## Calculated effective hole mass and elastic constant C44 of crystals of space group P-43m

For 10 crystals of space group P-43m, the effective hole mass and elastic constant C44 were calculated with LDA using GPAW, and the results are collected below.

| crystal | hole mass (mₑ) | C44 (GPa) |
|---|---|---|
| SnC7 | 0.374 | 238.2 |
| AlB3P4 | 0.299 | 122.2 |
| AlGa3P4 | 0.243 | 65.7 |
| Al4AsP3 | 0.313 | 59.4 |
| Al4As3P | 0.259 | 55.5 |
| NbAg3S4 | 0.654 | 9.9 |
| Na2Cd3Te4 | 0.232 | 8.8 |
| Na2Mg3Te4 | 0.484 | 8.0 |
| Na2Zn3Te4 | 0.237 | 6.3 |
| Au4BrN | 0.328 | 0.9 |

The table shows no clear relation between elastic constant C44 and effective hole mass.